### Volume per atom and density of crystals of the Cu3Au type

This entry holds the volume per atom and density of 7 crystals of the Cu3Au type, as calculated with PBEsol+D3(BJ) in VASP. The mean atomic mass is fixed by the formula and is not an output of the calculations.

```
crystal,mean atomic mass (u),volume per atom (Å³),density (g/cm³)
CdCu3,75.76,12.7,9.9
ScRu3,87.04,14.2,10.2
GaAg3,98.33,15.6,10.4
YPt3,168.54,16.2,17.3
In3As,104.85,22.9,7.6
In3Sb,116.55,25.0,7.7
In3Bi,138.36,26.2,8.8
```

In most pairs of crystals, the one with the higher mean atomic mass also has the larger volume per atom. For YPt3 and In3Sb the order is different: YPt3 has the higher mean atomic mass (168.54 u versus 116.55 u), while its volume per atom (16.2 Å³) is smaller than that of In3Sb (25.0 Å³).